Calculations with PBE0 in VASP gave the band gaps of the 11 crystals of space group R3 shown below. The crystal structures were relaxed beforehand with r2SCAN. Unlike the other columns, the mean atomic mass requires no calculation, only the formula.

```
crystal        mean atomic mass (u)  band gap (eV)
Li7TaO6                        23.3            6.8
Y2ScGaO6                       38.8            6.6
ScGa2InO6                      39.5            5.2
ScGaIn2O6                      44.0            4.7
Li7VO6                         14.0            4.0
Y2GaTlO6                       54.8            3.7
Al7As6P                        47.8            2.8
Cd6Se5S                        91.8            2.4
Cd3Se2S                        87.9            2.3
Sr2Al3Ge3PbH3                  57.0            1.5
Hg6Se5S                       135.9            0.7
```

The band gap ranges from 0.7 eV for Hg6Se5S to 6.8 eV for Li7TaO6. The mean atomic mass and the band gap broadly move in opposite directions across the table. An exception is Y2ScGaO6. With a higher mean atomic mass than Li7VO6 (38.8 u and 14.0 u), it has the larger band gap (6.6 eV and 4.0 eV). Cd6Se5S and Sr2Al3Ge3PbH3 form a further exception. Although Cd6Se5S has a higher mean atomic mass (91.8 u, compared with 57.0 u for Sr2Al3Ge3PbH3), its band gap is larger: 2.4 eV, compared with 1.5 eV. The 6 crystals that contain oxygen have a mean band gap of 5.2 eV, against 1.9 eV for the others.